**Crystals of two elements compared by band gaps**

Below are band gaps of 7 crystals of two elements. None of the values is measured. They were computed in SIESTA with vdW-DF-cx. These calculations start from structures relaxed with r2SCAN. The formula determines the mean atomic mass. No calculation was involved.

```
crystal          band gap (eV)  mean atomic mass (u)
HfO2 (P2_1/c)             4.00                 70.16
ZnS (R3m)                 2.41                 48.72
ZnS (P3m1)                2.36                 48.72
CdTe (wurtzite)           0.71                120.00
TiPd (Pmma)               0.00                 77.14
HfN (NiAs type)           0.00                 96.25
NbW (Cmmm)                0.00                138.37
```

The trend is negative. A higher mean atomic mass usually comes with a smaller band gap. Compare CdTe with TiPd. The mean atomic mass of CdTe is higher, at 120.00 u against 77.14 u. The band gap of CdTe is larger, at 0.71 eV against 0.00 eV. This breaks the trend.